**Results for point defects in crystals that contain palladium: defect formation energy, outward shift of the neighbours and maximum shift of a host atom**

This table contains defect formation energy, outward shift of the neighbours and maximum shift of a host atom of 12 point defects in crystals that contain palladium, computed at the PET-MAD-S 1.6 level with UPET.

| crystal | crystal structure | defect | defect formation energy (eV) | mean outward shift of neighbours (Å) | max. shift of a host atom (Å) |
|---|---|---|---|---|---|
| LaScPd6 | P4/mmm | Sc-on-La antisite, cell of 32 atoms | -0.1 | -0.074 | 0.09 |
| ThAl8Pd4 | I4/mmm | Al vacancy (10-fold site), cell of 25 atoms | 1.7 | -0.040 | 0.11 |
| Pd5GeSn | P4/mmm | Pd vacancy (11-fold site), cell of 27 atoms | 1.4 | -0.022 | 0.09 |
| AuPd2 | Immm | Pd-on-Au antisite, cell of 27 atoms | 0.3 | -0.019 | 0.03 |
| PdPt3Si2 | Amm2 | Pd vacancy (site 1 of 2), cell of 35 atoms | 0.8 | -0.012 | 0.16 |
| LaPd2Sb2 | P4/nmm | Sb vacancy (4-fold site), cell of 29 atoms | 1.2 | -0.003 | 0.16 |
| LiPd2Sn | Heusler | Sn-on-Li antisite, cell of 32 atoms | 1.6 | -0.003 | 0.09 |
| Al3Pd2 | P-3m1 | Al-on-Pd antisite, cell of 30 atoms | 0.1 | 0.047 | 0.19 |
| PdSe | NiAs type | Se-on-Pd antisite, cell of 36 atoms | 1.1 | 0.088 | 0.12 |
| SrPd2AsP | I4mm | As-on-P antisite, cell of 25 atoms | 0.1 | 0.136 | 0.15 |
| Mg2Pd3Si | R-3m | Pd-on-Si antisite, cell of 24 atoms | 1.3 | 0.158 | 0.20 |
| CaPd2As2 | I4/mmm | As-on-Pd antisite, cell of 25 atoms | 2.3 | 0.231 | 0.25 |

At the top of the range in maximum shift of a host atom stands the As-on-Pd antisite in CaPd2As2 with 0.25 Å. At the bottom stands the Pd-on-Au antisite in AuPd2 with 0.03 Å. Crystals with a larger outward shift of the neighbours mostly have a larger maximum shift of a host atom as well. Not all crystals follow this pattern. For the Se-on-Pd antisite in PdSe, the outward shift of the neighbours is 0.088 Å and thus larger than the -0.012 Å of the Pd vacancy in PdPt3Si2, while the maximum shift of a host atom of the Se-on-Pd antisite in PdSe (0.12 Å) is smaller than that of the Pd vacancy in PdPt3Si2 (0.16 Å).

The defect energies refer to the pure elements as the source and sink of exchanged atoms. The defects are neutral.